Table of band gap and energy above the bulk for single layers that contain sulfur

PBE+D3(BJ) calculations in GPAW 26.7.0 give the band gap and energy above the bulk of the 10 single layers that contain sulfur listed here.

| crystal | band gap (eV) | energy above the bulk (J/m²) |
|---|---|---|
| In4TeSeS2 | 1.373 | 0.279 |
| Hf4TiS10 | 0.650 | 0.413 |
| Pt2Te2SeS | 0.000 | 0.861 |
| TaMo2SeS5 | 0.000 | 0.598 |
| TiPtTe3S | 0.000 | 0.578 |
| NbSn2Se2S4 | 0.000 | 0.359 |
| InBi2SbS6 | 1.362 | 0.378 |
| Ga4TeSe2S | 1.480 | 0.297 |
| LuTaSe2S2 | 0.000 | 0.446 |
| ReMo2Se3S3 | 0.000 | 0.578 |

In most cases, the crystals with the larger band gap have the lower energy above the bulk. One exception is Hf4TiS10. Its band gap is larger than that of NbSn2Se2S4, 0.650 eV against 0.000 eV, but its energy above the bulk is higher, 0.413 J/m² against 0.359 J/m².